Below, the surface energy, work function and mean nearest-neighbour distance of 11 films with (0001) faces are shown. These values were obtained from PBEsol calculations in VASP.

| crystal | crystal structure | film | surface energy (J/m²) | work function (eV) | mean nearest-neighbour distance (Å) |
|---|---|---|---|---|---|
| Pb(0001) | hcp | 14.9 Å | 0.4 | 3.8 | 3.42 |
| Mg3Ag(0001) | P6_3/mmc | 9.7 Å | 0.8 | 4.0 | 2.93 |
| Al3Cu2(0001) | P-3m1 | 10.0 Å | 1.4 | 4.3 | 2.49 |
| Sb(0001) | R-3m | 7.4 Å | 0.3 | 4.3 | 2.92 |
| NbGe2(0001) | P6_222 | 4.5 Å | 1.8 | 4.4 | 2.61 |
| TlMo3Te3(0001) | P6_3/m | 4.6 Å | 0.9 | 4.5 | 2.74 |
| GaP(0001) | R-3m | 19.1 Å | 1.6 | 4.6 | 2.30 |
| Ni3Sn(0001) | P6_3/mmc | 10.5 Å | 1.7 | 4.8 | 2.51 |
| In2Pt3(0001) | P6_3/mmc | 6.9 Å | 1.1 | 4.8 | 2.70 |
| Co(0001) | hcp | 4.0 Å | 2.5 | 5.1 | 2.36 |
| Rh(0001) | hcp | 4.3 Å | 2.3 | 5.3 | 2.60 |

- Crystals with a higher surface energy mostly have a larger work function as well. This is a tendency, not a strict rule.
- Against this tendency, the work function of NbGe2(0001) (4.4 eV) is smaller than that of In2Pt3(0001) (4.8 eV), although NbGe2(0001) has a higher surface energy (1.8 J/m² against 1.1 J/m²).
- A further exception is given by Al3Cu2(0001) and TlMo3Te3(0001). The surface energy of Al3Cu2(0001) is higher, 1.4 J/m² compared with 0.9 J/m². Its work function, however, is smaller: 4.3 eV for Al3Cu2(0001), 4.5 eV for TlMo3Te3(0001).
- Of all entries, the surface energy of Co(0001) is highest (2.5 J/m²). That of Sb(0001) is lowest (0.3 J/m²).